## Distance to the site's neighbours and change in volume per atom computed for point defects in crystals that contain nitrogen

Below are the distance to the site's neighbours and change in volume per atom of 9 point defects in crystals that contain nitrogen. The calculations used TPSS as implemented in VASP 6.6.1.

```
crystal,crystal structure,defect,mean distance to neighbours (Å),change in volume (%)
Al5Ga3N8,P3m1,16.7% Pb,2.32,3.86
Hf4N3,R3m,16.7% B,2.31,2.78
NbVN2,Pmm2,25% Sb,2.31,2.51
HfTi4N5,I4/m,25% Zr,2.20,0.22
YSc2InN4,P2/m,25% O,2.36,-0.71
Ga2InN3,P6_3mc,"As-doped, cell of 36 atoms",2.42,3.87
Hf7TiC4N4,Pmm2,"Mo-doped, cell of 32 atoms",2.28,-0.98
Sc3InN4,P4/mmm,"Si-doped, −2.4% biaxial strain in the (001) plane, cell of 32 atoms",2.53,6.34
TaNb2N3,P-6m2,16.7% O,2.31,0.62
```

The change in volume per atom is largest for Si-doped Sc3InN4, at 6.34 %, and smallest for Mo-doped Hf7TiC4N4, at −0.98 %. Crystals with a larger distance to the site's neighbours mostly have a larger change in volume per atom as well.

The tendency does not hold for YSc2InN4 with 25% O and Hf4N3 with 16.7% B. Although YSc2InN4 with 25% O has a larger distance to the site's neighbours (2.36 Å against 2.31 Å), its change in volume per atom of −0.71 % is smaller than the 2.78 % of Hf4N3 with 16.7% B. The distance to the site's neighbours hardly separates Al5Ga3N8 with 16.7% Pb (2.32 Å) from TaNb2N3 with 16.7% O (2.31 Å). Their changes in volume per atom, 3.86 % and 0.62 %, are clearly apart.